## Calculated work function and density of states near the Fermi level of films that contain palladium

The work function and density of states near the Fermi level in this table rest on calculations with r2SCAN in VASP 6.6.1 and cover 14 films that contain palladium. The crystal structures come from an earlier relaxation with a different method, PBE.

| crystal | crystal structure | film | work function (eV) | DOS within 0.2 eV of the Fermi level (states/eV per atom) |
|---|---|---|---|---|
| AuPd(100) | P4/nmm | 8.6 Å | 4.990 | 0.9 |
| PdSi(100) | – | 11 Å, Si at the surface | 4.922 | 0.4 |
| PdPtSi2(001) | P2_1/m | 12.1 Å | 4.750 | 0.4 |
| Fe3Pd(111) | Cu3Au type | 8.6 Å | 4.748 | 1.1 |
| Ni3Pd2PtSi3(010) | Amm2 | 15.9 Å | 4.747 | 0.3 |
| AgPd5(10-10) | – | 14 Å, Ag at the surface | 4.705 | 1.8 |
| CoNi3Pd2(010) | Amm2 | 5.6 Å | 4.705 | 1.1 |
| MnCoPd2(110) | Pmmm | 8.9 Å | 4.601 | 0.5 |
| LiPd3(111) | Cu3Au type | 6.7 Å | 4.579 | 1.1 |
| NiPdSi2(100) | Pmn2_1 | 5.1 Å | 4.559 | 0.4 |
| LiAg3Pd2H4(010) | Amm2 | 6.9 Å | 4.504 | 0.1 |
| Co2Pd(11-20) | CdI2 type | 6.6 Å | 4.469 | 0.8 |
| FePd(11-20) | R-3m | 9.5 Å | 4.325 | 0.7 |
| TiPd(110) | Pmma | 9.6 Å | 4.124 | 1.1 |

The work function ranges from 4.124 eV for TiPd(110) to 4.990 eV for AuPd(100). The density of states near the Fermi level and the work function show no clear relation in this table.